Maximum zone-centre phonon frequency without LO shift, transverse speed of sound and volume per atom of crystals of space group Cmmm that contain oxygen

The maximum zone-centre phonon frequency without LO shift, transverse speed of sound and volume per atom in this table were calculated for 16 crystals of space group Cmmm that contain oxygen with MACE-MPA-0. The calculations were run in MACE 0.3.16.

\begin{tabular}{lrrr}
\hline
crystal & max. phonon at Γ, no LO shift (cm⁻¹) & transverse speed of sound (km/s) & volume per atom (Å³) \\
\hline
Pt2PbO3 & 601.94 & 1.5 & 16.01 \\
Ba3Zr2HfO9 & 738.61 & 3.7 & 15.24 \\
YTaO4 & 771.33 & 3.3 & 13.59 \\
ErWO4 & 764.29 & 3.0 & 13.35 \\
HfSnO4 & 731.92 & 3.4 & 12.69 \\
HfTaO4 & 601.63 & 2.6 & 12.36 \\
Ta2NbRuO8 & 633.32 & 2.9 & 11.83 \\
TiTa2NbO8 & 624.08 & 3.3 & 11.77 \\
Ir3O8 & 783.29 & 3.2 & 11.43 \\
HfSiSn2O8 & 786.39 & 3.9 & 11.37 \\
Ru3O8 & 740.31 & 4.1 & 11.22 \\
IrRuO4 & 633.35 & 3.1 & 11.02 \\
SnSiO4 & 815.94 & 4.8 & 10.21 \\
TiGeO4 & 772.78 & 4.7 & 10.21 \\
HfSiO4 & 834.30 & 4.2 & 10.19 \\
SiGe2SnO8 & 816.93 & 4.7 & 9.94 \\
\hline
\end{tabular}

HfSiO4 shows the highest maximum zone-centre phonon frequency without LO shift in the table (834.30 cm⁻¹), while the lowest belongs to HfTaO4 (601.63 cm⁻¹). Where the maximum zone-centre phonon frequency without LO shift is higher, the transverse speed of sound is mostly higher as well. Not every pair follows the pattern. For Ir3O8 and Ba3Zr2HfO9, the maximum zone-centre phonon frequencies without LO shift are 783.29 cm⁻¹ and 738.61 cm⁻¹, so Ir3O8 has the higher maximum zone-centre phonon frequency without LO shift, yet the transverse speeds of sound are 3.2 km/s and 3.7 km/s, and the transverse speed of sound of Ir3O8 is the lower one. YTaO4 and TiGeO4 have nearly the same maximum zone-centre phonon frequency without LO shift, 771.33 cm⁻¹ and 772.78 cm⁻¹, but clearly different transverse speeds of sound, 3.3 km/s and 4.7 km/s.